**Crystals that contain germanium: calculated density of states near the Fermi level, volume per atom and density**

For 8 crystals that contain germanium, the density of states near the Fermi level, volume per atom and density were calculated with r2SCAN using VASP 6.6.1, and the results are given below. The mean atomic mass is not a calculated result but follows from the formula.

\begin{tabular}{lrrrrr}
\hline
crystal & structure & DOS within 0.2 eV of the Fermi level (states/eV per atom) & volume per atom (Å³) & density (g/cm³) & mean atomic mass (u) \\
\hline
Ir4SiGe3 & Pm & 0.491 & 15.294 & 13.77 & 126.9 \\
NiPt3Si3Ge & Pm & 0.252 & 14.673 & 11.33 & 100.1 \\
TiPtSiGe & Pmc2\_1 & 0.507 & 16.102 & 8.86 & 85.9 \\
Nb5Ge2SnC2 & R3m & 0.723 & 18.019 & 6.93 & 75.3 \\
Ti2WSi2Ge4 & C2 & 0.281 & 14.874 & 7.77 & 69.6 \\
SiGe4C5 & Cm & 0.102 & 11.828 & 5.32 & 37.9 \\
ZnGa2GeO6 & P-6m2 & 0.064 & 10.826 & 5.73 & 37.3 \\
Mg2CuGeO4 & Cm & 0.324 & 10.264 & 5.03 & 31.1 \\
\hline
\end{tabular}

The density generally follows the mean atomic mass: a higher mean atomic mass mostly comes with a higher density. The tendency does not hold for Nb5Ge2SnC2 and Ti2WSi2Ge4. With 75.3 u against 69.6 u, Nb5Ge2SnC2 leads in mean atomic mass, while its density of 6.93 g/cm³ is lower than the 7.77 g/cm³ of Ti2WSi2Ge4. Although Nb5Ge2SnC2 has heavier atoms than Ti2WSi2Ge4, its density is lower. Its volume per atom of 18.019 Å³, compared with 14.874 Å³ for Ti2WSi2Ge4, accounts for this, as density equals mean atomic mass over volume per atom. The density ranges from 5.03 g/cm³ for Mg2CuGeO4 to 13.77 g/cm³ for Ir4SiGe3.